Using MACE 0.3.16 with MACE-MPA-0, the volumes per atom were computed for 15 crystals of space group Fm-3m. The table below summarises the results. The mean atomic mass given in the table was not a result of the calculations but followed from the chemical formula.

```
crystal,mean atomic mass (u),volume per atom (Å³)
HfNbSn2O6,60,14.03
Ba2LaNbO6,60,16.90
Sr2NbPbO6,57,15.77
Ba2YNbO6,55,15.67
Rb2MoCl6,53,30.93
Rb2ZrCl6,53,32.28
Sc6InSnC2,53,18.58
Ba2ScRuO6,52,13.94
Ba2ScNbO6,51,14.44
La2YAlO6,49,13.20
SrTi2PbO6,49,12.42
Cs2NaFeF6,46,18.00
Rb2KAlF6,35,17.16
LiOsSi2O6,35,11.37
NaAsF6,26,17.41
```

The largest volume per atom in the table was that of Rb2ZrCl6 (32.28 Å³), and the smallest was that of LiOsSi2O6 (11.37 Å³). No clear relation between the volume per atom and the mean atomic mass was apparent in this table. For Ba2LaNbO6 and Rb2KAlF6, the volume per atom was close (16.90 Å³ and 17.16 Å³), whereas the mean atomic mass was not: 60 u for Ba2LaNbO6 and 35 u for Rb2KAlF6.